Sheets that contain lead: mean nearest-neighbour distance and band gap

CP2K was used to calculate the mean nearest-neighbour distance and band gap of 9 sheets that contain lead with rev-vdW-DF2, and the results were entered in the table.

\begin{tabular}{lrrr}
\hline
crystal & form & mean nearest-neighbour distance (Å) & band gap (eV) \\
\hline
PbI2 & single layer & 3.2971 & 2.6 \\
PbS & single layer & 2.7149 & 1.8 \\
PbO & single layer & 2.2654 & 2.6 \\
PbTe & single layer & 3.0383 & 1.2 \\
SiPbCS & single layer & 2.0516 & 0.5 \\
Pb4Te3Se & single layer & 2.9881 & 1.1 \\
Pb4TeSe3 & single layer & 2.8868 & 1.1 \\
PbBi2Se4 & 2 layers & 2.9870 & 0.5 \\
PbSe & single layer & 2.8325 & 1.4 \\
\hline
\end{tabular}

In these data, the band gap did not follow the mean nearest-neighbour distance in any recognisable way. Of the crystals listed, PbI2 had the largest mean nearest-neighbour distance, 3.2971 Å, and SiPbCS had the smallest mean nearest-neighbour distance, 2.0516 Å.